# Sheets that contain sulfur, calculated minimum direct gap and electron affinity

Calculated minimum direct gap and electron affinity for 10 sheets that contain sulfur. Method PBE, program PySCF. Before the runs, all structures had been relaxed with PBE+D3(BJ).

| crystal | form | minimum direct gap (eV) | electron affinity (eV) |
|---|---|---|---|
| HfS2 | 2 layers | 2.065 | 5.3 |
| PtS2 | single layer | 1.938 | 4.3 |
| WS2 | parallel, S over S | 1.929 | 3.8 |
| MoS2 | single layer | 1.809 | 4.1 |
| WMoS4 | single layer | 1.807 | 4.0 |
| Hf3SeS5 | single layer | 1.783 | 5.2 |
| SnS2 | 2 layers | 1.690 | 5.6 |
| Mo2Se3S | 2 layers | 1.335 | 4.1 |
| Au2WS4 | single layer | 1.284 | 3.7 |
| In2SeS | 2 layers | 1.242 | 4.6 |

HfS2 has the largest minimum direct gap in the table, 2.065 eV. In2SeS has the smallest, 1.242 eV. The table gives no clear link between minimum direct gap and electron affinity. The 3 crystals that contain selenium average 1.453 eV in minimum direct gap. The others average 1.789 eV.